### Computed density, minimum direct gap and mean nearest-neighbour distance of crystals of three elements

Calculations with PBEsol in the unnamed plane-wave code gave the density, minimum direct gap and mean nearest-neighbour distance shown here. The table contains 17 crystals of three elements.

\begin{tabular}{lrrr}
\hline
crystal & density (g/cm³) & minimum direct gap (eV) & mean nearest-neighbour distance (Å) \\
\hline
HfSnO4 (P-4m2) & 8.88 & 2.02 & 2.0385 \\
W3MoO12 (P4) & 6.45 & 0.75 & 1.8181 \\
MgGeO3 (R-3) & 4.92 & 4.07 & 1.9029 \\
LaN3O6 (R3m) & 3.50 & 2.28 & 1.3812 \\
Ca3GeS (Imma) & 2.71 & 0.63 & 2.7434 \\
Zn3TeO6 (R3) & 6.49 & 1.27 & 1.9661 \\
SiGeO4 (I4\_1md) & 5.28 & 3.02 & 1.7883 \\
AlBiO3 (R-3) & 6.54 & 3.36 & 1.9386 \\
Hf3Ge3N8 (Pm) & 7.13 & 1.69 & 1.9021 \\
LuTa3O9 (Pnma) & 9.68 & 2.77 & 1.9856 \\
YCuS2 (Pnma) & 4.62 & 1.02 & 2.3632 \\
Y2AlN3 (Immm) & 5.45 & 1.07 & 2.2267 \\
Pb7Te2S5 (C2/m) & 7.97 & 0.24 & 2.9664 \\
HfWO5 (Pm) & 7.73 & 0.85 & 1.8894 \\
Ba2SrO3 (Cmcm) & 6.06 & 2.64 & 2.6042 \\
Zn3CdSe4 (P-4m2) & 5.47 & 0.94 & 2.4675 \\
Lu3Sb5O12 (I-43m) & 7.36 & 3.03 & 2.0271 \\
\hline
\end{tabular}

LuTa3O9 has the highest density, with 9.68 g/cm³. Ca3GeS has the lowest, with 2.71 g/cm³. Knowing the mean nearest-neighbour distance of a crystal here gives no clear hint about its density. A mean density of 7.91 g/cm³ holds for the 3 crystals that contain hafnium. The remaining crystals give a mean of 5.89 g/cm³. The mean nearest-neighbour distance is almost equal for Zn3TeO6 (1.9661 Å) and LuTa3O9 (1.9856 Å). The density is 6.49 g/cm³ for Zn3TeO6 and 9.68 g/cm³ for LuTa3O9.